The table below lists the band gap and lattice parameter a of 6 crystals of space group P-4m2 that contain silicon, all calculated with rSCAN in VASP.

| crystal | band gap (eV) | a (Å) |
|---|---|---|
| NiPdPt2Si2 | 0.000 | 3.93 |
| TiSiC2 | 0.790 | 3.19 |
| SiC3 | 1.688 | 2.79 |
| SiGe2Sn | 0.252 | 4.12 |
| SiGe2Pb | 0.000 | 4.17 |
| SiSnC2 | 1.428 | 3.30 |

The lattice parameter a ranges from 2.79 Å for SiC3 up to 4.17 Å for SiGe2Pb. As a general trend, a crystal with a larger lattice parameter a tends to have a smaller band gap. One case running against this is SiGe2Sn, whose lattice parameter a (4.12 Å) exceeds that of NiPdPt2Si2 (3.93 Å) while its band gap (0.252 eV) is larger than that of NiPdPt2Si2 (0.000 eV). The mean lattice parameter a is 3.09 Å among the 3 crystals that contain carbon and 4.07 Å among those that do not.